For 7 crystals of four elements we computed the mean nearest-neighbour distance and formation energy at the SevenNet-0 level in SevenNet. The results are given in the following table. The mean atomic mass needs no calculation of this kind, since the formula fixes it.

```
crystal             mean atomic mass (u)  mean nearest-neighbour distance (Å)  formation energy (eV/atom)
ZnCd2Hg2Te5 (R3m)                 132.94                               2.8160                       −0.36
TaWCN (R3m)                        97.70                               2.1819                       −0.36
InNiCuAg (Pmmm)                    86.23                               2.7205                        0.02
Zn2CdCo6Si3 (Cmmm)                 56.75                               2.4083                       −0.29
Mg2Zn3Cd3O8 (P3m1)                 44.37                               2.0323                       −1.57
Sr2ZrTiO6 (P4/mbm)                 41.03                               2.1414                       −3.22
ZrTi2NbO8 (P-1)                    33.99                               2.0002                       −2.97
```

The mean nearest-neighbour distance and the mean atomic mass mostly move together here. A crystal with a larger mean nearest-neighbour distance usually also has a higher mean atomic mass. One exception is InNiCuAg compared with TaWCN: InNiCuAg has the larger mean nearest-neighbour distance of the two (2.7205 Å against 2.1819 Å), yet its mean atomic mass is lower (86.23 u against 97.70 u). Looking at the mean nearest-neighbour distance, ZnCd2Hg2Te5 comes out on top with 2.8160 Å, and ZrTi2NbO8 comes last with 2.0002 Å.